### Lattice parameter a and formation energy across crystals with the rutile structure

For 10 crystals with the rutile structure, the table gives the lattice parameter a and formation energy as calculated with r2SCAN in the unnamed code.

```
crystal  a (Å)  formation energy (eV/atom)
CaF2      5.17                      −4.162
TiSe2     6.18                      −1.159
IrSe2     5.65                      −0.114
IrO2      4.49                      −0.948
RuO2      4.48                      −1.185
TiO2      4.60                      −3.318
MgF2      4.62                      −3.835
IrS2      5.35                      −0.304
CrBr2     6.79                      −1.118
TiS2      5.86                      −1.407
```

CrBr2 has the largest lattice parameter a in the table (6.79 Å), and RuO2 has the smallest lattice parameter a (4.48 Å). No consistent trend links the formation energy to the lattice parameter a among the crystals listed. In the series IrO2 4.49 Å, IrS2 5.35 Å, IrSe2 5.65 Å, where only one element moves down its group, the lattice parameter a rises at every step.